**Crystals of space group P-4m2 compared by lattice parameters a**

The following table gives calculated lattice parameters a for 14 crystals of space group P-4m2. The calculations used PBE+D3 and were carried out in GPAW. Unlike the other columns, the mean atomic mass needs no calculation, since the formula alone determines it.

| crystal | a (Å) | mean atomic mass (u) |
|---|---|---|
| Pb2TeSe | 4.982 | 155 |
| HgCdTe2 | 4.617 | 142 |
| In2SbP | 4.404 | 96 |
| SiGeSn2 | 4.324 | 85 |
| In2AsP | 4.253 | 84 |
| Cd2SeS | 4.224 | 84 |
| Zn2TeSe | 4.165 | 84 |
| GaIn3P4 | 4.101 | 67 |
| Ga2AsP | 3.973 | 61 |
| CdZnS2 | 3.946 | 60 |
| Zn2SeS | 3.903 | 60 |
| Ga2AsN | 3.640 | 57 |
| SiSnC2 | 3.316 | 43 |
| GeSiC2 | 3.175 | 31 |

Of the crystals listed, Pb2TeSe has the largest lattice parameter a (4.982 Å) and GeSiC2 has the smallest lattice parameter a (3.175 Å). In most rows, a larger lattice parameter a is paired with a higher mean atomic mass. Treat this as a tendency, not a rule.